For 10 crystals of four elements we computed the mean nearest-neighbour distance, Young's modulus and bulk modulus at the PET-MAD-S 1.6 level in UPET 0.3.1. The results are given in the following table.

| crystal | structure | mean nearest-neighbour distance (Å) | Young's modulus (GPa) | bulk modulus (GPa) |
|---|---|---|---|---|
| ZrTi2Cd2Sn2 | Fmmm | 2.849 | 121.83 | 95 |
| Mg3Cd4Te6Se | R3m | 2.775 | 33.34 | 38 |
| ZrTiSi2Ge2 | F222 | 2.635 | 190.64 | 112 |
| Al2Ga2Sb3As | Fmm2 | 2.554 | 77.15 | 54 |
| In5Sb3PN | R3m | 2.550 | 36.59 | 51 |
| Zr2TiTaSi4 | Pm | 2.525 | 234.70 | 146 |
| AlGa5In2As8 | I-4m2 | 2.489 | 89.95 | 61 |
| GaIn2As2N | I-4m2 | 2.343 | 96.08 | 77 |
| TiMoCN | P3m1 | 2.157 | 380.95 | 267 |
| Al2In4PN5 | P3m1 | 2.080 | 144.39 | 133 |

The bulk modulus and the Young's modulus mostly move together here. A crystal with a higher bulk modulus usually also has a higher Young's modulus. One exception is Al2In4PN5 compared with ZrTiSi2Ge2: Al2In4PN5 has the higher bulk modulus of the two (133 GPa against 112 GPa), yet its Young's modulus is lower (144.39 GPa against 190.64 GPa).